In the following table, 15 films with (100) faces are compared by their density of states near the Fermi level and work function, each value calculated with WC in SIESTA. Structural relaxation had already been done with PBE, and the calculations use those structures.

| crystal | crystal structure | film | DOS within 0.2 eV of the Fermi level (states/eV per atom) | work function (eV) |
|---|---|---|---|---|
| ZrGa3(100) | I4/mmm | 8.0 Å | 0.353 | 4.00 |
| NiPdSi2(100) | P2_1 | 13.6 Å | 0.359 | 4.83 |
| Pt2Si(100) | I4/mmm | 9.9 Å | 0.440 | 5.23 |
| TaNbN2(100) | Imm2 | 7.4 Å | 0.517 | 3.90 |
| FeCoB2(100) | Pmn2_1 | 9.0 Å | 0.618 | 4.94 |
| Al5Co2(100) | C2/m | 4.2 Å | 0.707 | 4.22 |
| LaRh2As2(100) | P4/nmm | 6.5 Å | 0.726 | 3.83 |
| NbGa3(100) | I4/mmm | 5.7 Å | 0.741 | 4.29 |
| Nb2AsP(100) | Imm2 | 5.1 Å | 0.805 | 4.31 |
| TiMo5(100) | P2/m | 8.3 Å | 0.975 | 3.40 |
| HfCo2Si2(100) | I4/mmm | 5.6 Å | 1.080 | 4.39 |
| Al2CoCuRu2(100) | Cmmm | 4.1 Å | 1.128 | 4.47 |
| Ti2N(100) | rutile | 7.4 Å | 1.217 | 2.49 |
| VNi3(100) | I4/mmm | 5.3 Å | 1.451 | 4.28 |
| Pd3Pt2(100) | C2/m | 12.1 Å | 2.035 | 5.21 |

No clear relation between work function and density of states near the Fermi level appears in this table.